### Density and volume per atom of crystals of space group I-4m2

I ran PBE calculations in SIESTA 5.4.2 for 15 crystals of space group I-4m2, and the table collects their density and volume per atom. The mean atomic mass needs no calculation and follows directly from each formula.

```
crystal       density (g/cm³)  mean atomic mass (u)  volume per atom (Å³)
TiMoN                    7.23                 52.61                12.089
Mg2TaBiN4                8.13                 61.82                12.629
TiWC                    10.34                 81.24                13.042
Cu2AgIr                 12.50                106.80                14.187
LaTaCd2N4                8.60                 75.09                14.503
Ga3AsN2                  5.60                 52.02                15.429
Si5Ge3C2                 3.77                 38.23                16.841
AlGa2Sb2N                5.03                 70.66                23.332
Ge2Sn3C                  5.55                 85.57                25.581
Al3SbAs2                 3.75                 58.76                26.003
CdHg4S5                  6.84                107.51                26.093
Al3BiAs2                 4.53                 73.30                26.846
Al6GaSb7                 4.23                 77.42                30.395
Al3Ga2In2Sb7             4.79                 93.03                32.230
MgCd2Te3                 4.87                105.32                35.934
```

On the whole, volume per atom falls as density rises in this table, with some exceptions. One case against the trend: for MgCd2Te3 the density is 4.87 g/cm³ and the volume per atom is 35.934 Å³, for Al3SbAs2 the density is 3.75 g/cm³ and the volume per atom is 26.003 Å³. The higher density here comes with the larger volume per atom. MgCd2Te3 has the larger volume per atom and still the higher density. Density is the mean atomic mass over the volume per atom, and the atoms of MgCd2Te3 are heavier on average, 105.32 u compared with 58.76 u for Al3SbAs2. Of all entries, MgCd2Te3 has the largest volume per atom, at 35.934 Å³, and TiMoN has the smallest, at 12.089 Å³. For the crystals that contain aluminium, 5 in all, the volume per atom averages 27.761 Å³. For the remaining ones it averages 18.633 Å³. Compared with measurement, PBE volumes are usually slightly larger, and the densities correspondingly slightly smaller.